### Density, band gap and volume per atom of crystals that contain zinc

Table entries give the density, band gap and volume per atom for 8 crystals that contain zinc. These values come from rev-vdW-DF2 calculations carried out in CP2K.

```
crystal        structure  density (g/cm³)  band gap (eV)  volume per atom (Å³)
ZnPb2Te3           I-4m2             5.80           0.29                 41.14
ZnSnSe2            P-6m2             4.53           0.28                 31.36
LiZnPTe2Se2           C2             4.36           0.63                 28.09
ZnCu2SnTeSe2S         P1             5.33           0.00                 24.49
ZnCu2SnSe3S           P1             5.20           0.00                 23.15
Mg3ZnSe4            R-3m             4.53           0.68                 20.81
ZnSe           rock salt             6.22           0.00                 19.27
Mg3ZnS4             R-3m             3.12           1.58                 17.73
```

In general, the density falls as the band gap rises, though not in every case. ZnPb2Te3 and ZnCu2SnSe3S run against this tendency. ZnPb2Te3 has the larger band gap (0.29 eV against 0.00 eV), yet its density is higher (5.80 g/cm³ against 5.20 g/cm³).

Calculations of this kind do not show whether all of these crystals can be made. Some of them exist only on paper.